Calculations with r2SCAN in VASP give the minimum direct gaps of the 11 crystals of space group Pmm2 listed in the table below. Before these calculations were made, the structures were relaxed with PBE, a different method. One column stands apart: the mean atomic mass is fixed by the formula and is not a result of the calculations.

```
crystal     minimum direct gap (eV)  mean atomic mass (u)
Pb2SeS                          0.8                 131.4
HfTiPb2O6                       2.8                  73.7
Cs2TaNbO6                       3.0                  63.6
BaZr2PbO6                       4.0                  62.3
HfTiSn2O6                       1.9                  56.0
Zr3HfO8                         4.8                  48.3
WMoO6                           1.0                  47.0
HfTiGe2O6                       2.5                  46.8
Al3Ga3AsP5                      1.9                  43.3
B4SbAs2P                        1.0                  43.2
BaCaTi2O6                       3.0                  36.9
```

One looks in vain here for a clear link between the minimum direct gap and the mean atomic mass. Consider the series HfTiGe2O6 2.5 eV, HfTiSn2O6 1.9 eV, HfTiPb2O6 2.8 eV. One element is replaced by the next one down its group, but the minimum direct gap does not change in one direction throughout.